## Results for formation energies of crystals of space group P6_3/mcm

In the table that follows, 6 crystals of space group P6_3/mcm are listed together with their formation energies, as calculated with LDA in GPAW 26.7.0. Unlike the other quantities, the mean atomic mass follows from the formula and is not a calculated result.

| crystal | formation energy (eV/atom) | mean atomic mass (u) |
|---|---|---|
| Hf3Ta2Ga3 | -0.46 | 138 |
| Hf5Si3 | -0.80 | 122 |
| Nb5Si3 | -0.63 | 69 |
| Zr5Si3 | -0.89 | 68 |
| Ti5Si3 | -0.83 | 40 |
| In2Si3O9 | -2.56 | 33 |

The highest formation energy in the table is found for Hf3Ta2Ga3 (-0.46 eV/atom), and the lowest formation energy for In2Si3O9 (-2.56 eV/atom). As a rule, though not without exceptions, the crystals with the higher mean atomic masses are also those with the higher formation energies. Comparison of Hf5Si3 with Nb5Si3 shows a departure from this pattern. The mean atomic mass of Hf5Si3 is higher (122 u compared with 69 u), whereas its formation energy is lower (-0.80 eV/atom compared with -0.63 eV/atom).